## Films that contain silver: ionisation energy, mean nearest-neighbour distance, surface energy and electron affinity

Here are 7 films that contain silver, each with its ionisation energy, mean nearest-neighbour distance, surface energy and electron affinity. The numbers come from calculations with PBE, run in the unnamed plane-wave code.

```
crystal          crystal structure    film  ionisation energy (eV)  mean nearest-neighbour distance (Å)  surface energy (J/m²)  electron affinity (eV)
Ag2O3(010)                    Fdd2   9.7 Å                    6.60                               1.9890                   0.98                   6.405
TaAgS3(110)                   Cmcm  13.2 Å                    5.55                               2.4473                   0.75                   5.494
AgP2(001)                   P2_1/c  18.1 Å                    5.13                               2.2901                   0.91                   4.883
InAgSe2(110)                 I-42d  10.9 Å                    5.61                               2.6015                   0.27                   4.699
Ag2S(010)                     Cmcm   7.4 Å                    5.64                               2.4078                   0.12                   3.792
Li3AgBrCl3(100)               I4mm  12.9 Å                    5.79                               2.4794                   0.12                   3.201
Cs2YAgF6(110)                Fm-3m  13.3 Å                    5.92                               2.3850                   0.23                   3.162
```

Look down the table, and a pattern appears. A higher surface energy generally goes with a larger electron affinity. Cs2YAgF6(110) and Ag2S(010) go against this tendency. Cs2YAgF6(110) has the higher surface energy, 0.23 J/m² against 0.12 J/m². Yet its electron affinity is smaller, 3.162 eV against 3.792 eV.